**Crystals that contain lanthanum: minimum direct gaps**

Calculated with r2SCAN0 in VASP 6.6.1: minimum direct gaps for 7 crystals that contain lanthanum. All structures had been relaxed with PBEsol before these calculations. The mean atomic mass is fixed by the formula and is not a result of the runs.

\begin{tabular}{lrrr}
\hline
crystal & structure & minimum direct gap (eV) & mean atomic mass (u) \\
\hline
LaScSi2O7 & C2 & 7.821 & 32.0 \\
LaYAl2O6 & R32 & 7.491 & 37.8 \\
NaLaZr2O6 & P4/mmm & 6.074 & 44.0 \\
La2TiZnO6 & R-3 & 5.857 & 48.7 \\
La2ZrZnO6 & R-3 & 6.848 & 53.0 \\
La2ZnSnO6 & R-3 & 6.018 & 55.8 \\
RbLaMg4As4 & P2/m & 2.430 & 62.1 \\
\hline
\end{tabular}

Crystals with a larger minimum direct gap mostly have a lower mean atomic mass, with some exceptions. One exception: the minimum direct gap of La2ZrZnO6 is larger than that of NaLaZr2O6, 6.848 eV against 6.074 eV, yet its mean atomic mass, 53.0 u, is higher than 44.0 u.